**Calculated maximum zone-centre phonon frequency without LO shift and minimum optical phonon frequency of crystals that contain molybdenum**

This table holds the maximum zone-centre phonon frequency without LO shift and minimum optical phonon frequency that I calculated for 11 crystals that contain molybdenum. The calculations were done with SevenNet-l3i5 in SevenNet. The mean atomic mass is given by the formula and was not part of the calculations.

| crystal | structure | max. phonon at Γ, no LO shift (cm⁻¹) | min. optical phonon at Γ (cm⁻¹) | mean atomic mass (u) |
|---|---|---|---|---|
| MoSiH2O6 | R-3 | 1358.3 | −1622.7 | 22.2 |
| WMoO6 | I4/mmm | 972.6 | −228.8 | 47.0 |
| TaNbMoC3 | I4mm | 635.4 | −86.6 | 67.6 |
| RuMoCN | P3m1 | 724.3 | −77.7 | 55.8 |
| Ti4V2MoN7 | R3m | 647.5 | −45.1 | 34.8 |
| Mo3SiC2 | P6_3/mmc | 494.4 | 42.3 | 56.7 |
| TiCo4Mo | P-6m2 | 389.0 | 43.0 | 63.3 |
| W2Mo5 | C2/m | 203.5 | 71.3 | 121.1 |
| NbW2Mo2 | Cm | 210.5 | 91.8 | 130.5 |
| Al2Mo | Cmmm | 366.2 | 107.8 | 50.0 |
| MoSi2 | I4/mmm | 464.8 | 261.4 | 50.7 |

The highest minimum optical phonon frequency in the table belongs to MoSi2 (261.4 cm⁻¹), the lowest to MoSiH2O6 (−1622.7 cm⁻¹). In most cases a higher maximum zone-centre phonon frequency without LO shift goes along with a lower minimum optical phonon frequency. MoSi2 and W2Mo5 are an exception. MoSi2 has the higher maximum zone-centre phonon frequency without LO shift (464.8 cm⁻¹ against 203.5 cm⁻¹). Yet its minimum optical phonon frequency is higher, at 261.4 cm⁻¹ against 71.3 cm⁻¹. In the phonon table, I list imaginary frequencies as negative numbers. Wherever one appears, the structure is not stable in this form. I note that calculations like these cannot tell which of the crystals can be made. Some of them exist only on paper.